## Crystals with the zinc-blende structure: minimum direct gaps

Here we look at 7 crystals with the zinc-blende structure. Their minimum direct gaps were calculated with G0W0@PBEsol, using VASP, and are collected in the table. Before these calculations, the structures were relaxed with a different method, r2SCAN. Unlike the other columns, the mean atomic mass comes straight from the formula and not from the calculations.

```
crystal  mean atomic mass (u)  minimum direct gap (eV)
AlN                      20.5                    5.825
GeC                      42.3                    4.357
AlAs                     51.0                    2.924
ZnTe                     96.5                    2.142
CdS                      72.2                    1.823
CdTe                    120.0                    1.293
CdSe                     95.7                    1.161
```

- The largest minimum direct gap in the table is that of AlN, at 5.825 eV. At the other end stands CdSe, with 1.161 eV.
- On the whole, the mean atomic mass decreases as the minimum direct gap increases.
- Check ZnTe and CdS for yourself. ZnTe has the larger minimum direct gap (2.142 eV, against 1.823 eV for CdS), yet its mean atomic mass (96.5 u) is higher than that of CdS (72.2 u).